For 10 crystals of space group P3m1 I computed minimum direct gap and formation energy at the PBE level in SIESTA 5.4.2. The table gives the values. The mean atomic mass is not a result of the calculations. It follows directly from the formula.

\begin{tabular}{lrrr}
\hline
crystal & minimum direct gap (eV) & mean atomic mass (u) & formation energy (eV/atom) \\
\hline
MgZn5Pb2Te8 & 1.3 & 111.7 & -0.3617 \\
Mg3ZnHg2Te6 & 0.8 & 108.8 & -0.5582 \\
Zn5HgTe6 & 0.5 & 107.8 & -0.2854 \\
BaBeSe2 & 1.8 & 76.1 & -0.9069 \\
CdZnS2 & 1.5 & 60.5 & -0.7949 \\
K2CuBr2Cl & 1.5 & 56.2 & -1.4567 \\
Mg2TeS & 1.5 & 52.1 & -1.0983 \\
Li2CuBr2Cl & 2.0 & 45.4 & -1.3439 \\
Sc3Al2InN6 & 1.8 & 32.3 & -1.4033 \\
LiAlO2 & 1.9 & 16.5 & -2.4990 \\
\hline
\end{tabular}

The largest value of minimum direct gap in this set, 2.0 eV, is that of Li2CuBr2Cl. The smallest, 0.5 eV, is that of Zn5HgTe6. In most cases a larger minimum direct gap goes along with a lower mean atomic mass. This does not hold for BaBeSe2 and Mg2TeS. Although BaBeSe2 has the larger minimum direct gap (1.8 eV against 1.5 eV), its mean atomic mass of 76.1 u is higher than that of Mg2TeS, 52.1 u. Likewise, MgZn5Pb2Te8 does not follow the tendency when compared with Zn5HgTe6. With 1.3 eV it has the larger minimum direct gap (against 0.5 eV for Zn5HgTe6), while its mean atomic mass is higher than that of Zn5HgTe6, at 111.7 u versus 107.8 u. Averaged over the 4 crystals that contain tellurium, the minimum direct gap is 1.0 eV, against 1.8 eV for the remaining ones.